## Maximum atomic spin moment, degree of spin polarisation near the Fermi level and mean nearest-neighbour distance of crystals of three elements

For 8 crystals of three elements, the maximum atomic spin moment, degree of spin polarisation near the Fermi level and mean nearest-neighbour distance were calculated with PBEsol in VASP, and the results are collected below.

| crystal | structure | max. spin moment of an atom (μB) | degree of spin polarisation (%) | mean nearest-neighbour distance (Å) |
|---|---|---|---|---|
| VCo2N3 | P-3m1 | 0.49 | 23.7 | 1.983 |
| Fe2AsCl | R3m | 2.81 | 34.5 | 2.277 |
| YMnS3 | cubic perovskite | 3.14 | 21.4 | 2.447 |
| FeCo2Ni | I4/mmm | 2.51 | 63.9 | 2.461 |
| AlGaNi6 | P4/mmm | 0.25 | 40.4 | 2.490 |
| ZnFe2Ru | Heusler | 2.52 | 57.1 | 2.529 |
| NiPdPt | P3m1 | 0.85 | 58.5 | 2.574 |
| NdAlAu | P6_3/mmc | 3.07 | 74.0 | 2.832 |

- Of the crystals in the table, NdAlAu has the largest mean nearest-neighbour distance, at 2.832 Å, while VCo2N3 has the smallest, at 1.983 Å.
- Crystals with a higher degree of spin polarisation near the Fermi level tend to have a larger mean nearest-neighbour distance as well.
- Not every pair fits, however. Compared with ZnFe2Ru, FeCo2Ni has the higher degree of spin polarisation near the Fermi level, 63.9 % against 57.1 %, and still its mean nearest-neighbour distance of 2.461 Å is smaller than the 2.529 Å of ZnFe2Ru.